## Lattice parameter a and effective hole mass across crystals of space group Fm-3m

This data set contains 8 crystals of space group Fm-3m. For each, VASP with HSE06 provides the calculated lattice parameter a and effective hole mass.

```
crystal	a (Å)	hole mass (mₑ)
NbAlPb2O6	7.83	0.424
ScTaSn2O6	8.10	0.395
Ba2BiPO6	8.13	1.078
ScTaPb2O6	8.13	0.464
Ba2TaAsO6	8.27	0.321
Ba2BiAsO6	8.32	0.620
Ca6SiGeO2	9.43	0.097
Cs2AgBiCl6	10.89	0.456
```

In these data, the lattice parameter a does not follow the effective hole mass in any clear way. Ca6SiGeO2 shows the smallest effective hole mass (0.097 mₑ), while Ba2BiPO6 shows the largest (1.078 mₑ).